The table lists 10 films that contain aluminium with their mean nearest-neighbour distance and surface energy. Every value comes from my SevenNet-l3i5 calculations in SevenNet 0.13.0.

| crystal | crystal structure | film | mean nearest-neighbour distance (Å) | surface energy (J/m²) |
|---|---|---|---|---|
| Al2O3(10-11) | R-3c | 4.0 Å | 1.737 | 1.879 |
| AlAgO2(11-20) | R-3m | 7.2 Å | 1.911 | 1.075 |
| MgAlInO4(11-20) | R3m | 8.3 Å | 1.928 | 1.135 |
| Al5AsP4(11-20) | R3m | 3.9 Å | 2.336 | 0.707 |
| MnAlCo2(110) | Heusler | 6.0 Å | 2.435 | 2.072 |
| Al3NiCu(11-20) | P3m1 | 6.1 Å | 2.441 | 1.335 |
| Al2Ga3As5(010) | Cm | 8.1 Å | 2.459 | 0.596 |
| Al3In2As5(100) | I-4m2 | 6.2 Å | 2.519 | 0.564 |
| ZnAl2Ga2Pt(010) | R3m | 6.3 Å | 2.539 | 0.928 |
| Al2Ga(100) | C2/m | 7.0 Å | 2.825 | 0.439 |

There is a loose tendency for crystals with a higher surface energy to have a smaller mean nearest-neighbour distance. One case that goes against this is MnAlCo2(110) and AlAgO2(11-20): MnAlCo2(110) has the higher surface energy of the two (2.072 J/m² against 1.075 J/m²), yet its mean nearest-neighbour distance of 2.435 Å is larger than the 1.911 Å of AlAgO2(11-20). The same happens with Al3NiCu(11-20) and Al5AsP4(11-20). The surface energy is 1.335 J/m² for Al3NiCu(11-20) and 0.707 J/m² for Al5AsP4(11-20), so the surface energy of Al3NiCu(11-20) is higher, and still the mean nearest-neighbour distance of Al3NiCu(11-20) (2.441 Å) is larger than that of Al5AsP4(11-20) (2.336 Å). For the 3 crystals that contain arsenic I get a mean surface energy of 0.622 J/m², against 1.266 J/m² for all the others. The spread in surface energy is set by MnAlCo2(110), at 2.072 J/m², and Al2Ga(100), at 0.439 J/m².